### Distance to the site's neighbours and change in volume per atom of point defects in crystals that contain nitrogen

The distance to the site's neighbours and change in volume per atom listed here for 8 point defects in crystals that contain nitrogen are calculated values. We obtained them with PBEsol in the unnamed plane-wave code.

| crystal | crystal structure | defect | mean distance to neighbours (Å) | change in volume (%) |
|---|---|---|---|---|
| AlGa4P2N3 | R3m | 16.7% Si | 2.4126 | 6.934 |
| MgSiN2 | Pna2_1 | As-doped, cell of 32 atoms | 2.2042 | 5.046 |
| BaCuN | C2/c | P-doped, cell of 36 atoms | 2.1189 | 3.334 |
| BeSiN2 | Pna2_1 | Ge-doped, cell of 32 atoms | 1.8426 | 1.230 |
| TiMoN | Imma | C-doped, cell of 30 atoms | 2.0808 | 0.790 |
| B2PN | P3m1 | Ge-doped, cell of 36 atoms | 1.9627 | 0.420 |
| AlGa2In3N6 | Cm | Si-doped, cell of 36 atoms | 1.8002 | -0.604 |
| AlGa3PN3 | Cm | 5.56% Zn | 2.1116 | -0.612 |

Across the table, a larger change in volume per atom tends to go with a larger distance to the site's neighbours. Ge-doped BeSiN2 and AlGa3PN3 with 5.56% Zn are an example where the tendency fails: the change in volume per atom of Ge-doped BeSiN2 is larger (1.230 % against -0.612 %), and still its distance to the site's neighbours, 1.8426 Å, is smaller than the 2.1116 Å found for AlGa3PN3 with 5.56% Zn. AlGa4P2N3 with 16.7% Si has the largest change in volume per atom in the table, at 6.934 %. The smallest change in volume per atom belongs to AlGa3PN3 with 5.56% Zn, at -0.612 %.